Point defects in crystals that contain nitrogen: change in volume per atom and maximum gap near the Fermi level from calculations

What you see in the table are the change in volume per atom and maximum gap near the Fermi level of 12 point defects in crystals that contain nitrogen, calculated with LDA using VASP 6.6.1.

| crystal | crystal structure | defect | change in volume (%) | max. gap near the Fermi level (eV) |
|---|---|---|---|---|
| BN | I-4m2 | O-doped, −2% biaxial strain in the (001) plane, cell of 32 atoms | 0.53 | 3.65 |
| Si9Ge3N16 | P1 | O-doped, cell of 28 atoms | 1.35 | 3.20 |
| Zn4Si3GeN8 | P-4 | Al-doped, cell of 32 atoms | 0.07 | 3.08 |
| AlGaB2N4 | P3m1 | C-doped, cell of 32 atoms | 0.42 | 2.62 |
| Ga3AlN4 | P3m1 | C-doped, cell of 32 atoms | 0.97 | 2.25 |
| Si3N4 | P31c | Ce-doped, cell of 28 atoms | 5.92 | 1.85 |
| Mg2SiSnN4 | I-4 | Sb-doped, cell of 32 atoms | 4.24 | 1.74 |
| ScGaN2 | R-3m | O-doped, cell of 28 atoms | 0.01 | 1.45 |
| InB2N3 | P6_3/mcm | Si-doped, cell of 36 atoms | 0.77 | 1.13 |
| GaInN2 | P3m1 | Si-doped, cell of 36 atoms | −2.53 | 0.73 |
| Sc3AlInN5 | R3m | Hg-doped, cell of 40 atoms | 2.49 | 0.58 |
| Ga2InN3 | P3m1 | O-doped, cell of 24 atoms | 0.53 | 0.49 |

The change in volume per atom spans from −2.53 % for Si-doped GaInN2 up to 5.92 % for Ce-doped Si3N4. Knowing the change in volume per atom of a crystal here doesn't let you guess its maximum gap near the Fermi level. There is no clear pattern between them. For the 4 crystals that contain silicon, the change in volume per atom averages 2.90 %, compared with 0.40 % for the remaining ones.